## Reading a table of crystals that contain lead: density, mean nearest-neighbour distance and formation energy

The density, mean nearest-neighbour distance and formation energy of 8 crystals that contain lead appear in the table that follows. They come from calculations with SevenNet-l3i5, carried out in SevenNet.

| crystal | structure | density (g/cm³) | mean nearest-neighbour distance (Å) | formation energy (eV/atom) |
|---|---|---|---|---|
| Al2SnPbO6 | Pmm2 | 4.36 | 1.96 | -1.593 |
| CaTi2PbSO5 | Amm2 | 4.99 | 2.03 | -2.467 |
| HfTi2Pb3O9 | Cmmm | 8.72 | 2.11 | -2.370 |
| Ti3SnPb2O9 | P4/mmm | 7.28 | 2.14 | -2.251 |
| Cd5PbSe3S3 | P3m1 | 5.15 | 2.63 | -0.583 |
| Ge2SnPb | Pmn2_1 | 6.27 | 2.69 | 0.107 |
| Ge3PbTe2SeS | Pmm2 | 5.97 | 2.77 | -0.212 |
| AgAuPb8 | C222 | 10.98 | 3.01 | -0.005 |

The formation energy is highest for Ge2SnPb (0.107 eV/atom) and lowest for CaTi2PbSO5 (-2.467 eV/atom). The formation energy and the mean nearest-neighbour distance broadly rise together: the crystals with a higher formation energy are, for the most part, those with a larger mean nearest-neighbour distance. This does not hold for every pair. Although the formation energy of Al2SnPbO6 (-1.593 eV/atom) is higher than that of HfTi2Pb3O9 (-2.370 eV/atom), the mean nearest-neighbour distance of Al2SnPbO6 is smaller: 1.96 Å against 2.11 Å. If we group together the 4 crystals that contain oxygen, their formation energies average -2.170 eV/atom. The other crystals average -0.173 eV/atom.